Ionisation energy and band gap of films that contain aluminium

This exercise uses 9 films that contain aluminium. Their ionisation energy and band gap come from calculations with LDA in SIESTA. The crystal structures were relaxed beforehand with PBE.

```
crystal            crystal structure    film  ionisation energy (eV)  band gap (eV)
Al2O3(100)                      C2/m   5.8 Å                    7.41          4.123
GaAlAs2(100)                   P-4m2  10.2 Å                    5.21          0.788
Al2Ga3As5(100)                  Imm2   4.1 Å                    5.50          1.765
Al3GaSb3As(11-20)                R3m   8.6 Å                    4.96          0.843
InAlN2(11-20)                   P3m1   6.7 Å                    5.64          1.160
Al5As2P3(11-20)                  R3m   4.0 Å                    5.94          2.126
AlIn2AsP2(11-20)                P3m1   6.2 Å                    5.35          0.619
AlInS3(11-20)                    R3c   9.5 Å                    6.22          1.195
AlAs(110)                zinc blende  10.1 Å                    5.43          0.795
```

Al2O3(100) has the largest band gap in the table, 4.123 eV. The smallest band gap belongs to AlIn2AsP2(11-20), with 0.619 eV. The band gap and the ionisation energy mostly rise together. A crystal with a larger band gap usually has a higher ionisation energy.

Al3GaSb3As(11-20) has a larger band gap than AlIn2AsP2(11-20) (0.843 eV against 0.619 eV). Yet its ionisation energy is lower: 4.96 eV against 5.35 eV. Now group the crystals. Those that contain arsenic number 6. Their band gap averages 1.156 eV, against 2.159 eV for the others.